**Results for crystals of two elements: Fermi velocities**

For 8 crystals of two elements, Fermi velocities were calculated with WC in SIESTA. The table sums up what came out. The geometries were taken as relaxed with PBE, a different method from the one used for these results. The mean atomic mass in the table is not a calculated result. It follows directly from the formula.

| crystal | structure | mean Fermi velocity (×10⁵ m/s) | mean atomic mass (u) |
|---|---|---|---|
| TiN | rock salt | 7.2 | 31 |
| ZnAl | R-3m | 14.6 | 46 |
| GeAs | I4mm | 13.2 | 74 |
| InAs | rock salt | 7.9 | 95 |
| NbMo2 | Fmmm | 7.8 | 95 |
| WN | WC type | 7.1 | 99 |
| TaCu | R-3m | 5.3 | 122 |
| ScAu2 | I4/mmm | 5.8 | 146 |

The Fermi velocity is highest for ZnAl, at 14.6 ×10⁵ m/s, and lowest for TaCu, at 5.3 ×10⁵ m/s. In most cases a higher Fermi velocity goes along with a lower mean atomic mass. The trend breaks for GeAs and TiN. With 13.2 ×10⁵ m/s against 7.2 ×10⁵ m/s, the Fermi velocity of GeAs is higher, while its mean atomic mass of 74 u is higher than the 31 u of TiN. TiN and WN have nearly the same Fermi velocity (7.2 ×10⁵ m/s and 7.1 ×10⁵ m/s), but their values for mean atomic mass differ clearly: 31 u against 99 u.